The table lists the mean nearest-neighbour distance and density of 12 crystals of space group I-4m2, which we calculate with SevenNet-l3i5 in SevenNet 0.13.0. The mean atomic mass is fixed by the formula and needs no calculation.

```
crystal,mean nearest-neighbour distance (Å),mean atomic mass (u),density (g/cm³)
Sc2SnTe4,2.9165,103,5.37
GeSb2S4,2.7212,63,4.44
Al2GaSb3,2.6897,81,4.50
TaSi,2.5590,105,10.25
Al2BSb3,2.5248,72,4.58
AlGa4SbAs4,2.5127,73,4.85
ZrSi2Ge3,2.4427,61,4.30
Ti4AsC,2.1992,46,4.86
TiMoN,2.0665,53,7.18
NbCrO4,2.0109,35,4.59
Ga3B2N5,1.7728,30,5.44
YVSi2O8,1.7321,27,4.04
```

The mean nearest-neighbour distance ranges from 1.7321 Å for YVSi2O8 to 2.9165 Å for Sc2SnTe4. The mean nearest-neighbour distance mostly increases along with the mean atomic mass: a higher mean atomic mass usually comes with a larger mean nearest-neighbour distance. Compared with GeSb2S4, TaSi has a higher mean atomic mass (105 u against 63 u) but a smaller mean nearest-neighbour distance (2.5590 Å against 2.7212 Å), contrary to the trend.